The formation energy and band gap given here for 9 crystals of four elements were obtained by calculation, with r2SCAN as the method and VASP as the code.

| crystal | structure | formation energy (eV/atom) | band gap (eV) |
|---|---|---|---|
| CaTi2PbO6 | Pmm2 | -3.014 | 2.781 |
| Sr3HfTi2O9 | P-3m1 | -3.567 | 2.677 |
| SrAgHS | P4/nmm | -0.936 | 1.755 |
| Sc2BeP2S | P-6m2 | -1.128 | 0.728 |
| Ga3AsPN | Imm2 | -0.309 | 0.178 |
| Si2Ge3Pb2C | Pmm2 | 0.358 | 0.000 |
| TiMo2SiC4 | P3m1 | 0.103 | 0.000 |
| SiSnPbC | Pmm2 | 0.848 | 0.000 |
| ZnCuAgPt | Pmm2 | -0.135 | 0.000 |

Comparing the columns shows that a lower formation energy mostly accompanies a larger band gap, even if the pattern has exceptions. A counterexample appears with CaTi2PbO6 and Sr3HfTi2O9: with 2.781 eV against 2.677 eV, CaTi2PbO6 has the larger band gap, and still its formation energy is higher, at -3.014 eV/atom compared with -3.567 eV/atom. Averaged over the 3 crystals that contain silicon, the formation energy is 0.436 eV/atom. For the rest of the table the mean is -1.515 eV/atom.